**Computed density and minimum direct gap for crystals that contain iodine**

Listed below are 15 crystals that contain iodine together with their density and minimum direct gap, as calculated with r2SCAN+D4 using VASP 6.6.1.

| crystal | structure | density (g/cm³) | minimum direct gap (eV) |
|---|---|---|---|
| CsRbIBr | P4/mmm | 3.50 | 4.446 |
| SbSeI | Pnma | 5.59 | 1.712 |
| BiTeI | P6_3mc | 6.57 | 1.564 |
| BiSI | Pnma | 6.48 | 2.140 |
| RbI | rock salt | 3.53 | 4.480 |
| CaCdI4 | P2/m | 4.70 | 2.867 |
| Zn2IN | P3m1 | 5.75 | 0.573 |
| K2IBr | P4/mmm | 3.38 | 4.171 |
| MgI2 | R-3m | 4.42 | 4.301 |
| BeI2 | Ibam | 4.14 | 4.660 |
| ZnCdI2Br2 | Pmm2 | 4.71 | 2.596 |
| Cu2ICl | P4mm | 5.36 | 1.426 |
| HgI | I4/mmm | 7.49 | 2.211 |
| RbCaIBr2 | Pmma | 3.48 | 4.229 |
| TeI2 | rutile | 4.24 | 1.028 |

With 7.49 g/cm³, the density of HgI is the highest in the table. That of K2IBr, 3.38 g/cm³, is the lowest. The table shows a tendency for the minimum direct gap to be smaller in crystals whose density is higher. HgI and TeI2 run against this tendency. HgI has the higher density of the two (7.49 g/cm³ and 4.24 g/cm³), while its minimum direct gap is larger (2.211 eV and 1.028 eV). Averaged over the 3 crystals that contain rubidium, the density is 3.50 g/cm³. For the remaining crystals the mean is 5.24 g/cm³.